**Calculated mean nearest-neighbour distance and maximum atomic spin moment of crystals that contain boron**

The table lists mean nearest-neighbour distance and maximum atomic spin moment for 11 crystals that contain boron, calculated with PBE in VASP 6.6.1.

| crystal | mean nearest-neighbour distance (Å) | max. spin moment of an atom (μB) |
|---|---|---|
| FePtB (Cm) | 2.0665 | 2.43 |
| Mn2Co21B6 (Fm-3m) | 2.1080 | 2.80 |
| MnFeB2 (Pmn2_1) | 1.9756 | 1.82 |
| MnCoB8 (P2/m) | 1.7783 | 0.60 |
| CrB2 (P6/mmm) | 1.9010 | 1.16 |
| Al2FeB6 (R-3m) | 1.9182 | 1.81 |
| MnFe2NiB2 (Fmm2) | 2.1496 | 2.27 |
| Fe3CoB4 (Imm2) | 1.9620 | 1.61 |
| MnFe2CoB2 (Cm) | 2.1295 | 1.91 |
| Fe2NiOsB4 (Pm) | 1.9759 | 1.44 |
| Fe3Ni2IrB6 (Amm2) | 1.9770 | 1.20 |

Of all entries, Mn2Co21B6 reaches the largest maximum atomic spin moment, 2.80 μB, while MnCoB8 has the smallest maximum atomic spin moment, 0.60 μB. Sorting by maximum atomic spin moment roughly sorts by mean nearest-neighbour distance as well, with larger mean nearest-neighbour distances mostly among crystals of larger maximum atomic spin moment. An exception: Al2FeB6 has a larger maximum atomic spin moment than Fe3Ni2IrB6 (1.81 μB against 1.20 μB), yet its mean nearest-neighbour distance is smaller (1.9182 Å against 1.9770 Å). A further exception is FePtB compared with MnFe2CoB2. The maximum atomic spin moment of FePtB (2.43 μB) is larger than that of MnFe2CoB2 (1.91 μB), but its mean nearest-neighbour distance (2.0665 Å) is smaller than that of MnFe2CoB2 (2.1295 Å). Calculations of this kind do not show whether all of these crystals can be made. Some exist only on paper.